### Crystals that contain rubidium, with computed band gaps

Calculations with SCAN in GPAW 26.7.0 were carried out for 12 crystals that contain rubidium, and the resulting band gaps are tabulated below. Before the values were computed, the structures were relaxed with PBE. It should be kept in mind that the mean atomic mass depends only on the formula and is not a computed result.

| crystal | structure | band gap (eV) | mean atomic mass (u) |
|---|---|---|---|
| Rb2HfF6 | P-3m1 | 7.840 | 51.49 |
| Rb2SnF6 | P-3m1 | 5.974 | 44.85 |
| RbAsF6 | R-3 | 5.874 | 34.30 |
| Rb2BrCl | P4/mmm | 4.971 | 71.57 |
| CsRbBrCl | P4/mmm | 4.856 | 83.43 |
| CsRbICl | R3m | 4.290 | 95.18 |
| CsRbI2 | R-3m | 4.284 | 118.04 |
| CsRbH2 | R-3m | 2.852 | 55.10 |
| RbNaH2 | P4/mmm | 2.509 | 27.62 |
| Cs2Rb2Se3S3 | Cm | 1.254 | 76.98 |
| Rb2K2Se3S3 | Cm | 1.097 | 58.22 |
| Rb2Na2Se3S3 | Cm | 0.539 | 55.00 |

No clear relation between the mean atomic mass and the band gap can be seen in this table. A mean band gap of 0.963 eV is obtained for the 3 crystals that contain sulfur, and one of 4.828 eV for the rest. The band gap ranges from 0.539 eV for Rb2Na2Se3S3 to 7.840 eV for Rb2HfF6.